This table lists the electron affinity and ionisation energy of 8 films that contain silicon. All values were calculated with LDA in SIESTA. All structures had already been relaxed with r2SCAN. The calculations here used those structures.

```
crystal       crystal structure              film  electron affinity (eV)  ionisation energy (eV)
Si3Sn(001)                 Cmcm   4.0 Å, H-capped                     3.1                   5.145
ZnSiN2(100)              Pna2_1             7.9 Å                     3.5                   5.675
Mg2Si(311)         antifluorite            17.2 Å                     3.5                   3.546
SiGe(10-10)            wurtzite  10.2 Å, H-capped                     3.6                   4.474
Si5Sn(010)                 Imm2  17.8 Å, H-capped                     3.9                   4.324
SiO2(100)                rutile            10.5 Å                     4.1                   8.782
WSiC2(11-20)                R3m             6.2 Å                     4.8                   4.880
IrSi(001)                 P2_13             4.7 Å                     5.0                   5.058
```

For SiO2(100) the ionisation energy is 8.782 eV. No crystal in the table goes above that. For Mg2Si(311) it is 3.546 eV, and none goes below. Now compare ionisation energy and electron affinity. In this table there is no clear relation between them. Look at one pair: Si3Sn(001) and IrSi(001). The ionisation energy hardly differs (5.145 eV, 5.058 eV). The electron affinity differs a good deal (3.1 eV, 5.0 eV).